### Crystals that contain oxygen and their net spin moments per atom

The net spin moments per atom shown here for 15 crystals that contain oxygen were obtained by calculation, with PBE as the method and SIESTA 5.4.2 as the program. The crystal structures were relaxed beforehand with PBEsol. Unlike the other columns, the mean atomic mass needs no calculation beyond the chemical formula.

| crystal | mean atomic mass (u) | net moment per atom (μB) |
|---|---|---|
| Ba2VSbO6 (Pm) | 54 | 0.073 |
| FeWO4 (P2/c) | 51 | 0.667 |
| BaSrVSbO6 (Pm) | 49 | 0.075 |
| InFeO3 (R32) | 44 | 0.982 |
| Nb2VMoO6 (R3) | 43 | 0.267 |
| HfTi2NbO8 (P422) | 41 | 0.083 |
| Sr2CoCuO6 (P4/mmm) | 39 | 0.307 |
| SrCoO3 (cubic perovskite) | 39 | 0.518 |
| HfTiV2O8 (C222) | 38 | 0.166 |
| Sr2ScMnO5F (Pmmm) | 37 | 0.302 |
| BaMoP2O8 (C2/m) | 35 | 0.167 |
| Mn3SeO6 (R3) | 34 | 0.700 |
| Ti2MnO4 (spinel) | 31 | 0.484 |
| NaFeS2O8 (C2/m) | 23 | 0.417 |
| Li2AlNiO4 (C2/m) | 20 | 0.125 |

We see no systematic link between the net spin moment per atom and the mean atomic mass among these crystals. No crystal in the table exceeds InFeO3 in net spin moment per atom, which reaches 0.982 μB there, and none falls below Ba2VSbO6, at 0.073 μB.